### Outward shift of the neighbours, maximum shift of a host atom and defect formation energy for a set of point defects in crystals that contain gold

The table below lists the outward shift of the neighbours, maximum shift of a host atom and defect formation energy of 12 point defects in crystals that contain gold, all calculated with PET-MAD-S 1.6 in UPET 0.3.1.

\begin{tabular}{lrrrrr}
\hline
crystal & crystal structure & defect & mean outward shift of neighbours (Å) & max. shift of a host atom (Å) & defect formation energy (eV) \\
\hline
Cu3Au & Cu3Au type & Cu-on-Au antisite, cell of 32 atoms & -0.06 & 0.06 & 0.185 \\
Ag6AuPd & P4/mmm & Ag-on-Au antisite, cell of 32 atoms & 0.00 & 0.01 & 0.173 \\
Au2Bi & cubic Laves & Au vacancy, cell of 23 atoms & -0.09 & 0.12 & 0.513 \\
CdAuSn2 & P-3m1 & Au-on-Sn antisite, cell of 36 atoms & -0.13 & 0.40 & 0.067 \\
Au2PbP2 & Cmcm & Au vacancy (2-fold site), cell of 29 atoms & -0.14 & 0.16 & 0.870 \\
BaAu2 & P6/mmm & Au vacancy, cell of 35 atoms & -0.06 & 0.06 & -0.300 \\
AuSnAs & C2 & As-on-Au antisite, cell of 36 atoms & 0.04 & 0.16 & 1.122 \\
Cs4Au6S5 & P31m & Au-on-S antisite (3-fold site), cell of 30 atoms & -0.57 & 0.62 & 2.510 \\
YAuPb & half-Heusler & Au-on-Y antisite, cell of 24 atoms & -0.06 & 0.06 & 3.647 \\
Ag3Au & P-6m2 & Au-on-Ag antisite (next to 12 Ag), cell of 36 atoms & 0.01 & 0.01 & -0.050 \\
Y3Au4 & R-3 & Y vacancy, cell of 27 atoms & -0.10 & 1.20 & 0.629 \\
AuPd2 & Immm & Au vacancy, cell of 26 atoms & -0.05 & 0.09 & 1.602 \\
\hline
\end{tabular}

In most cases, a crystal whose outward shift of the neighbours is larger has a smaller maximum shift of a host atom. Compare the As-on-Au antisite in AuSnAs with the Cu-on-Au antisite in Cu3Au. Although the As-on-Au antisite in AuSnAs has the larger outward shift of the neighbours of the two (0.04 Å and −0.06 Å), its maximum shift of a host atom of 0.16 Å is larger than the 0.06 Å of the Cu-on-Au antisite in Cu3Au. The defects are neutral, and their energies are for atoms exchanged with the pure elements.